This table holds calculated minimum direct gap and mean nearest-neighbour distance for 20 crystals that contain iodine. The method was GFN1-xTB, and the program was tblite 0.8.0.

```
crystal	structure	minimum direct gap (eV)	mean nearest-neighbour distance (Å)
CuAgHgI4	P222	2.944	2.73
Ag3IBr2	P-3m1	1.893	2.97
LiAg3I4	C2/m	1.948	3.00
CuI	wurtzite	2.697	2.68
NaAg3I4	P-43m	2.886	2.87
AgI	zinc blende	2.671	2.86
NaAg4I5	C2/m	2.142	3.02
Cu2ICl	R-3m	1.004	2.70
AgI	wurtzite	2.673	2.86
CuAg3I4	P-43m	2.650	2.75
CuI	zinc blende	2.678	2.68
Cu3IBr2	P-3m1	1.396	2.77
Ag5I4F	I4/mmm	1.653	2.75
Cu2IBr	Pmc2_1	2.411	2.58
AgI	CsCl type	1.717	3.27
Ag2HgI4	I-4	3.265	2.83
Cu5AgI6	Pm	2.626	2.69
Cu2ICl	Pmc2_1	2.139	2.48
Cu2HgI4	P-42m	2.672	2.70
Ag2IBr	C2/m	1.741	2.94
```

At the ends of the mean nearest-neighbour distance range stand Cu2ICl (Pmc2_1), with 2.48 Å, and AgI (CsCl type), with 3.27 Å. No clear link between minimum direct gap and mean nearest-neighbour distance appears here.